For 11 crystals of two elements, the table gives the density and volume per atom as revPBE calculations in VASP yield them. The mean atomic mass in the table follows from the formula and not from the calculations.

| crystal | density (g/cm³) | volume per atom (Å³) | mean atomic mass (u) |
|---|---|---|---|
| GaSb (zinc blende) | 5.2 | 30.76 | 95.74 |
| InHg (rock salt) | 8.5 | 30.70 | 157.70 |
| InAs (zinc blende) | 5.2 | 30.33 | 94.87 |
| InSb3 (Fm-3m) | 7.2 | 27.72 | 120.03 |
| GaGe (zinc blende) | 4.7 | 25.05 | 71.18 |
| GaSb (I-4m2) | 6.4 | 24.69 | 95.74 |
| GaP (wurtzite) | 3.9 | 21.24 | 50.35 |
| LuPd3 (Cu3Au type) | 11.7 | 17.48 | 123.56 |
| CuPt (P4/nmm) | 15.2 | 14.10 | 129.31 |
| Cu3Au (Cu3Au type) | 11.6 | 13.85 | 96.90 |
| ZnCu (CsCl type) | 7.9 | 13.47 | 64.46 |

A higher mean atomic mass usually goes with a higher density, although the trend is not strict. GaSb (zinc blende) and ZnCu run against this trend: GaSb (zinc blende) has the higher mean atomic mass (95.74 u against 64.46 u), yet its density is lower, 5.2 g/cm³ against 7.9 g/cm³. GaSb (zinc blende) has heavier atoms than ZnCu and is still the less dense crystal. Each atom occupies 30.76 Å³ on average, compared with 13.47 Å³, and this accounts for the difference. A mean density of 11.6 g/cm³ characterizes the 3 crystals that contain copper, while the remaining crystals average 6.6 g/cm³. With almost equal mean atomic mass (95.74 u for GaSb (zinc blende), 96.90 u for Cu3Au), the two crystals still reach quite different values of density, 5.2 g/cm³ and 11.6 g/cm³. The density ranges from 3.9 g/cm³ for GaP to 15.2 g/cm³ for CuPt.